Table of crystals of space group C2/m with effective electron mass and band gap

We calculated the effective electron mass and band gap of 12 crystals of space group C2/m. The method was PBE. The calculations ran in VASP.

| crystal | electron mass (mₑ) | band gap (eV) |
|---|---|---|
| TaPb2SbS6 | 0.23 | 0.360 |
| SiGe4PbN8 | 0.17 | 0.429 |
| Bi4PClO4 | 0.20 | 0.465 |
| Sr2TaInN4 | 0.32 | 0.497 |
| ZrPt2SnS8 | 0.39 | 0.538 |
| ZnCd5S6 | 0.37 | 0.563 |
| ZrSiGe4N8 | 0.19 | 0.747 |
| MgTiCu2O4 | 0.82 | 0.899 |
| ZrHfGe2O8 | 0.34 | 1.399 |
| ZrTiZn2O6 | 1.24 | 2.261 |
| Ba2LaNbO6 | 0.84 | 3.133 |
| Sr2ZrGeO6 | 0.46 | 3.880 |

- The band gap and the effective electron mass tend to rise together. There may be exceptions.
- The tendency does not hold for ZrSiGe4N8 and Sr2TaInN4. The band gap of ZrSiGe4N8 is 0.747 eV, that of Sr2TaInN4 is 0.497 eV. The effective electron mass of ZrSiGe4N8 is 0.19 mₑ, that of Sr2TaInN4 is 0.32 mₑ, so it is smaller for ZrSiGe4N8.
- The largest effective electron mass in the table belongs to ZrTiZn2O6, at 1.24 mₑ. The smallest belongs to SiGe4PbN8, at 0.17 mₑ.
- 6 crystals in the table contain oxygen. Their mean effective electron mass is 0.65 mₑ. The mean for the others is 0.28 mₑ.